Table of maximum shift of a host atom, gap between filled and empty levels and outward shift of the neighbours for point defects in crystals that contain selenium

Using VASP 6.6.1 with PBE, I obtained maximum shift of a host atom, gap between filled and empty levels and outward shift of the neighbours for 8 point defects in crystals that contain selenium. These are listed in the table.

```
crystal     crystal structure                                                     defect  max. shift of a host atom (Å)  gap between filled and empty levels (eV)  mean outward shift of neighbours (Å)
RuTeSe                 Pmn2_1                        Se-on-Ru antisite, cell of 24 atoms                            0.4                                      0.06                                  0.14
Zn4TeSeS2                  Pm                        Zn-on-Te antisite, cell of 32 atoms                            0.7                                      0.70                                 -0.11
SnPb4Se3S2               R-3m                 Pb vacancy (site 2 of 2), cell of 29 atoms                            0.3                                      0.00                                  0.13
Pb4TeSeS2                P2/m  Pb vacancy (next to 3 S, 1 Se and 2 Te), cell of 31 atoms                            0.2                                      0.00                                  0.03
Pb3TeSeS                 P3m1        Pb vacancy (next to 3 S and 3 Se), cell of 23 atoms                            0.3                                      0.00                                  0.17
SnPb5Se2S4               C2/m                        Sn-on-Se antisite, cell of 24 atoms                            0.5                                      0.00                                  0.00
GaTlSeS                     –                 Tl-on-Ga antisite, sheet, cell of 36 atoms                            1.5                                      0.52                                  0.53
Cd4TeSe2S                P3m1          Cd-on-Se antisite (site 2 of 2), cell of 32 atoms                            0.6                                      0.20                                  0.18
```

I separated the 4 crystals that contain lead from the rest. Their mean gap between filled and empty levels is 0.00 eV, that of the rest 0.37 eV. The maximum shift of a host atom and the gap between filled and empty levels tend to rise together: a larger maximum shift of a host atom usually comes with a larger gap between filled and empty levels. An exception is the Sn-on-Se antisite in SnPb5Se2S4: its maximum shift of a host atom (0.5 Å) is larger than that of the Se-on-Ru antisite in RuTeSe (0.4 Å), yet its gap between filled and empty levels (0.00 eV) is smaller than that of the Se-on-Ru antisite in RuTeSe (0.06 eV).